### Elastic constant C11 and bulk modulus calculated for crystals of space group P-3m1

For 11 crystals of space group P-3m1, the elastic constant C11 and bulk modulus were computed at the PET-MAD-S 1.6 level with UPET 0.3.1. The results are collected in the table.

| crystal | C11 (GPa) | bulk modulus (GPa) |
|---|---|---|
| Al2GaF9 | 219.9 | 129.0 |
| GeSn | 72.5 | 47.4 |
| GaIn2H9 | 90.4 | 53.4 |
| Ti3WN4 | 471.6 | 285.1 |
| Y2AlN3 | 297.8 | 177.0 |
| BaCa2F6 | 104.7 | 73.6 |
| TiAlWC | 281.7 | 156.2 |
| AlAuSn2 | 97.2 | 69.5 |
| TiNbN2 | 524.4 | 243.5 |
| HfMo3N4 | 439.5 | 296.6 |
| LiIn2Cu3 | 70.4 | 64.3 |

Crystals with a higher elastic constant C11 tend to have a higher bulk modulus as well. Against this trend, the bulk modulus of TiNbN2 (243.5 GPa) is lower than that of HfMo3N4 (296.6 GPa), even though the elastic constant C11 of TiNbN2 (524.4 GPa) is higher than that of HfMo3N4 (439.5 GPa).